The table contains 10 crystals that contain nickel together with their elastic constant C33 and Poisson's ratio, which were calculated with PET-OMat-S in UPET.

```
crystal     structure  C33 (GPa)  Poisson's ratio
LiMn2NiSb2        R3m        120           0.3101
SrNi2O6         P-31m        135           0.3345
CeNi2SiGe        I4mm        180           0.3154
CoNi2Sn6       I4/mmm        136           0.3367
NiAgPI            R3m        131           0.4303
Nb8AlNi2Si       P422        271           0.3083
Ni2AsP          P-6m2        231           0.3548
Ni3AgN          Pm-3m        290           0.3475
NiTe        NiAs type        133           0.3390
MnFeCo3Ni3      P-4m2        225           0.2915
```

The highest elastic constant C33 in the table was found for Ni3AgN, at 290 GPa, while the lowest elastic constant C33 was that of LiMn2NiSb2, at 120 GPa. Within this set of crystals, elastic constant C33 and Poisson's ratio showed no clear connection. NiAgPI and NiTe had almost the same elastic constant C33 (131 GPa and 133 GPa), but their Poisson's ratio differed clearly, at 0.4303 and 0.3390.